**Calculated volume per atom and shear modulus for crystals that contain niobium**

Listed here are 12 crystals that contain niobium together with their volume per atom and shear modulus, each obtained from a PET-OMat-S calculation in UPET.

```
crystal     structure  volume per atom (Å³)  shear modulus (GPa)
TaNb5C6           R32                 13.39                56.87
NbCoAg           Imma                 15.44                60.26
Nb3V3Fe2          R3m                 14.36                60.83
Nb3AlPtMo3       Pmm2                 16.57                76.93
Nb2W2As3P5         Cm                 16.51                94.71
TaNb5CN2           Cm                 13.91                99.57
ZrHfNb2N4        Cmmm                 11.46               110.00
NbVCN            P3m1                 10.21               130.57
Nb5C2N3          C2/m                 11.28               137.13
NbCr4C5          R-3m                  9.10               139.70
NbCr5C6          Pmmm                  9.07               143.06
Ta2Nb3N5           C2                 11.05               220.82
```

There is a broad tendency for the volume per atom to move opposite to the shear modulus, so that a higher shear modulus mostly comes with a smaller volume per atom. Compare Nb2W2As3P5 with TaNb5C6. The former has the higher shear modulus, 94.71 GPa against 56.87 GPa, but its volume per atom is larger, 16.51 Å³ against 13.39 Å³. Another departure from the trend appears with Nb3AlPtMo3 and NbCoAg. Although the shear modulus of Nb3AlPtMo3 is higher (76.93 GPa compared with 60.26 GPa for NbCoAg), its volume per atom (16.57 Å³) is larger than that of NbCoAg (15.44 Å³). Taking only the 5 crystals that contain nitrogen, the shear modulus averages 139.62 GPa, whereas the others average 90.34 GPa. No crystal here exceeds Ta2Nb3N5 in shear modulus, and none falls below TaNb5C6, whose value of 56.87 GPa compares with 220.82 GPa for Ta2Nb3N5.